**Crystals of two elements: bulk modulus and elastic constant C44**

Below are bulk modulus and elastic constant C44 of 12 crystals of two elements. All values were calculated with PET-OMat-S in UPET 0.3.1.

```
crystal             bulk modulus (GPa)  C44 (GPa)
MnRu (CsCl type)                 225.3        143
Co3Ni (Cu3Au type)               178.1        140
WGe2 (I4/mmm)                    162.0        120
ScAl (CsCl type)                  76.6         90
Cu7Rh (Fm-3m)                    154.8         85
Co9Mo (P-6m2)                    187.5         81
ZrAg5 (F-43m)                     95.0         46
Co3Pd2 (P-3m1)                   181.3         43
Au3Pd (Cu3Au type)               143.3         35
ZnTe (zinc blende)                41.0         26
LaY2 (P-6m2)                      31.8         16
CdSe (wurtzite)                   45.2         14
```

The bulk modulus is highest for MnRu, at 225.3 GPa, and lowest for LaY2, at 31.8 GPa. The elastic constant C44 and the bulk modulus tend to rise together: a higher elastic constant C44 mostly comes with a higher bulk modulus.

An exception: ScAl has a higher elastic constant C44 than Co3Pd2 (90 GPa against 43 GPa), while its bulk modulus is lower (76.6 GPa against 181.3 GPa). WGe2 is also an exception. Its elastic constant C44 is higher than that of Co9Mo (120 GPa against 81 GPa), yet its bulk modulus is lower (162.0 GPa against 187.5 GPa). The 3 crystals that contain cobalt have a mean bulk modulus of 182.3 GPa, the others one of 108.3 GPa.